Table of formation energy and net spin moment per atom for crystals that contain cadmium

We calculated the formation energy and net spin moment per atom of 7 crystals that contain cadmium with PBEsol in VASP 6.6.1. The results are collected in the table below. Only the mean atomic mass does not come from the calculations. It is computed from the formula.

```
crystal,structure,formation energy (eV/atom),net moment per atom (μB),mean atomic mass (u)
CdMoF6,R-3,-2.30,0.250,40.3
Mn4ZnCdO8,F222,-1.60,0.000,37.5
Cd5NiO6,P31m,-0.91,0.184,59.7
CdCoS2,R3m,-0.29,0.452,58.9
MnCdTe2,I-42d,-0.14,1.251,105.6
MnCdTe2,Pmmm,-0.08,0.000,105.6
HfCdFe2Re2,Pm,0.00,0.431,129.2
```

The formation energy and the mean atomic mass tend to rise together: a higher formation energy usually goes with a higher mean atomic mass. The tendency does not hold for Mn4ZnCdO8 and CdMoF6. For Mn4ZnCdO8, the formation energy is −1.60 eV/atom and the mean atomic mass is 37.5 u. For CdMoF6, they are −2.30 eV/atom and 40.3 u. So Mn4ZnCdO8 has the higher formation energy but the lower mean atomic mass.